**Computed density, volume per atom and formation energy of crystals of three elements**

Calculated values of density, volume per atom and formation energy follow for 10 crystals of three elements. Method: LDA. Program: SIESTA. Measured volumes are usually slightly larger than those from LDA. The calculated densities are then slightly too high.

| crystal | structure | density (g/cm³) | volume per atom (Å³) | formation energy (eV/atom) |
|---|---|---|---|---|
| Mg5Se2S3 | R3m | 2.625 | 23.763 | -1.419 |
| B4PN3 | P3m1 | 3.429 | 7.037 | -1.080 |
| SrZrO2 | R3m | 4.823 | 18.147 | -2.794 |
| TiZnBr6 | R-3 | 5.089 | 24.173 | -1.354 |
| CdSnAs2 | I-42d | 5.741 | 27.547 | -0.069 |
| PbSb2Te4 | I-4m2 | 6.829 | 33.385 | -0.045 |
| HfTaSe4 | P2/m | 8.590 | 21.758 | -1.062 |
| Al5AuW2 | P4/mmm | 9.688 | 14.988 | -0.094 |
| NiRuGe | P6_3/mmc | 10.258 | 12.540 | -0.068 |
| Y3AgIr2 | P-3m1 | 10.702 | 19.628 | -0.717 |

The density ranges from 2.625 g/cm³ for Mg5Se2S3 to 10.702 g/cm³ for Y3AgIr2. Crystals with a higher density mostly have a higher formation energy as well. Y3AgIr2 and PbSb2Te4 go against this. Y3AgIr2 has the higher density (10.702 g/cm³ against 6.829 g/cm³), yet its formation energy is lower: -0.717 eV/atom against -0.045 eV/atom.